Computed distance to the site's neighbours and change in volume per atom for point defects in crystals that contain selenium

This table collects calculated distance to the site's neighbours and change in volume per atom for 10 point defects in crystals that contain selenium, obtained with rVV10 in the unnamed plane-wave code.

```
crystal,crystal structure,defect,mean distance to neighbours (Å),change in volume (%)
Zr3TiTe7Se,P3m1,"I-doped, cell of 36 atoms",3.0325,0.7
W4Te7Se,P3m1,"Sb-doped, cell of 36 atoms",2.9910,2.7
TiSe5,Cmcm,3.33% Bi,2.9506,0.7
TaSe2,P6_3/mmc,6.25% Sb,2.9257,1.0
Ta2Sn3Se10,C2/m,"Bi-doped, cell of 30 atoms",2.9178,1.5
InBi3Se6,Cm,"Hf-doped, cell of 30 atoms",2.7465,-0.1
GaIn3Se3S,P3m1,"Ge-doped, cell of 32 atoms",2.6674,0.6
Bi5SbTe3Se3,P3m1,6.67% Co,2.6179,-2.6
WSe2,P6_3/mmc,"Ir-doped, cell of 24 atoms",2.6171,0.7
W2Mo2TeSe7,Cm,"As-doped, cell of 48 atoms",2.5916,-0.9
```

- Of all entries, Sb-doped W4Te7Se has the largest change in volume per atom (2.7 %) and Bi5SbTe3Se3 with 6.67% Co the smallest change in volume per atom (−2.6 %).
- A larger distance to the site's neighbours mostly goes with a larger change in volume per atom in this table.
- An exception appears when I-doped Zr3TiTe7Se is compared with Bi-doped Ta2Sn3Se10. With a distance to the site's neighbours of 3.0325 Å against 2.9178 Å, I-doped Zr3TiTe7Se has the larger distance to the site's neighbours, while its change in volume per atom (0.7 %) is smaller than that of Bi-doped Ta2Sn3Se10 (1.5 %).
- The distance to the site's neighbours is almost equal for Bi5SbTe3Se3 with 6.67% Co and Ir-doped WSe2, at 2.6179 Å and 2.6171 Å. Their changes in volume per atom differ clearly, at −2.6 % and 0.7 %.